## Elastic constant C33, mean nearest-neighbour distance, density and formation energy of crystals that contain antimony from calculation

The following table gives calculated values of elastic constant C33, mean nearest-neighbour distance, density and formation energy for 7 crystals that contain antimony. The calculations were carried out in GPAW at the PBEsol level.

| crystal | C33 (GPa) | mean nearest-neighbour distance (Å) | density (g/cm³) | formation energy (eV/atom) |
|---|---|---|---|---|
| KHgSb (P6_3/mmc) | 20 | 3.10 | 5.9 | -0.37 |
| AlIn3Sb4 (P3m1) | 86 | 2.75 | 5.4 | -0.07 |
| Al2InSb3 (I-4m2) | 72 | 2.69 | 4.8 | -0.10 |
| ZnGeSb2 (I-42d) | 79 | 2.62 | 5.7 | 0.02 |
| In4SbAs2P (I-42m) | 78 | 2.60 | 5.5 | -0.17 |
| Ga6SbAs5 (P31m) | 145 | 2.48 | 5.3 | -0.26 |
| MgSb2O6 (P-42_1m) | 297 | 1.94 | 5.8 | -1.71 |

As a rule, though not without exceptions, the crystals with a higher elastic constant C33 are those with a smaller mean nearest-neighbour distance. One pair that departs from this trend is AlIn3Sb4 and In4SbAs2P. Although the elastic constant C33 of AlIn3Sb4 is higher (86 GPa compared with 78 GPa), its mean nearest-neighbour distance of 2.75 Å is larger than the 2.60 Å found for In4SbAs2P. The calculated elastic constant C33 reaches its largest value for MgSb2O6, namely 297 GPa, and its smallest for KHgSb, namely 20 GPa.